Data set of shortest interatomic distance and volume per atom for crystals that contain nitrogen

The shortest interatomic distance and volume per atom given here for 8 crystals that contain nitrogen were obtained by calculation, using LDA as implemented in the unnamed plane-wave code. The mean atomic mass depends only on the formula and is listed for reference, not as a calculated result.

| crystal | shortest distance (Å) | volume per atom (Å³) | mean atomic mass (u) |
|---|---|---|---|
| BN (zinc blende) | 1.550 | 5.7 | 12 |
| BN (wurtzite) | 1.548 | 5.8 | 12 |
| AlN (wurtzite) | 1.876 | 10.2 | 20 |
| AlN (zinc blende) | 1.880 | 10.2 | 20 |
| GaN (wurtzite) | 1.927 | 11.1 | 42 |
| GaN (zinc blende) | 1.929 | 11.1 | 42 |
| Cu3N (Pm-3m) | 1.860 | 12.9 | 51 |
| YN (rock salt) | 2.410 | 14.0 | 51 |

The largest shortest interatomic distance in the table belongs to YN, at 2.410 Å. The smallest belongs to BN (wurtzite), at 1.548 Å. There is a tendency, with some exceptions, for the volume per atom to be larger in crystals where the shortest interatomic distance is larger. Not every pair follows the trend. AlN (zinc blende), whose shortest interatomic distance is larger than that of Cu3N (1.880 Å versus 1.860 Å), has a volume per atom of 10.2 Å³, which is smaller than the 12.9 Å³ found for Cu3N. The series BN (wurtzite) 1.548 Å, AlN (wurtzite) 1.876 Å, GaN (wurtzite) 1.927 Å replaces one element by the next heavier member of its group each time. The shortest interatomic distance increases at each step.